Here are the effective hole mass and elastic constant C12 of 10 crystals of three elements. None of these values is taken from experiment: each comes from my own optB88-vdW calculation in CP2K 2026.2.

```json
[
  {"crystal": "Al4As3P (P-43m)", "hole mass (mₑ)": 0.264, "C12 (GPa)": 51},
  {"crystal": "B2PN (P-6m2)", "hole mass (mₑ)": 0.132, "C12 (GPa)": 222},
  {"crystal": "Ga2CdS4 (spinel)", "hole mass (mₑ)": 0.744, "C12 (GPa)": 67},
  {"crystal": "B2PN (R3m)", "hole mass (mₑ)": 0.323, "C12 (GPa)": 103},
  {"crystal": "LiAlS2 (R-3m)", "hole mass (mₑ)": 0.696, "C12 (GPa)": 39},
  {"crystal": "Hf3SeS5 (R3)", "hole mass (mₑ)": 0.695, "C12 (GPa)": 28},
  {"crystal": "Al3As2P (I-4m2)", "hole mass (mₑ)": 0.276, "C12 (GPa)": 25},
  {"crystal": "La2CdS4 (spinel)", "hole mass (mₑ)": 0.709, "C12 (GPa)": 46},
  {"crystal": "GaInS2 (P-6m2)", "hole mass (mₑ)": 0.304, "C12 (GPa)": 25},
  {"crystal": "LiTaSe2 (P6_3/mmc)", "hole mass (mₑ)": 0.777, "C12 (GPa)": 42}
]
```

The 4 crystals that contain phosphorus have a mean elastic constant C12 of 100 GPa. For the others the mean is 41 GPa. I looked for a connection between the effective hole mass and the elastic constant C12 but see none that is clear.